Crystals of four elements: maximum atomic spin moment and volume per atom

The table lists maximum atomic spin moment and volume per atom for 9 crystals of four elements, calculated with PBE+U in VASP. The mean atomic mass is not a calculated result. It follows from the chemical formula.

```
crystal      structure  max. spin moment of an atom (μB)  volume per atom (Å³)  mean atomic mass (u)
GdNiSi2Ge         P2/m                               6.9                  17.2                 68.95
Cs2MnFeF6          R3m                               4.7                  17.8                 49.06
Li3CrFe4O8        C2/m                               4.3                   9.8                 26.51
MgFe4Ag3O8        C2/m                               4.3                  11.5                 43.71
BaLaFe2O5         Pmma                               4.2                  14.2                 51.99
Li2Cr3SbO8        R-3m                               3.0                  11.1                 29.97
Ba4CrMo2O12       R-3m                               2.1                  13.9                 51.85
La4TiCr2O12        R-3                               2.0                  12.3                 47.34
CaVSi2O7          Cmcm                               1.1                  12.3                 23.56
```

- A larger volume per atom mostly goes with a higher mean atomic mass in this table.
- Cs2MnFeF6 and BaLaFe2O5 do not follow this tendency. Cs2MnFeF6 has the larger volume per atom (17.8 Å³ against 14.2 Å³), but its mean atomic mass is lower (49.06 u against 51.99 u).
- The mean volume per atom is 11.8 Å³ among the 4 crystals that contain chromium and 14.6 Å³ among the rest.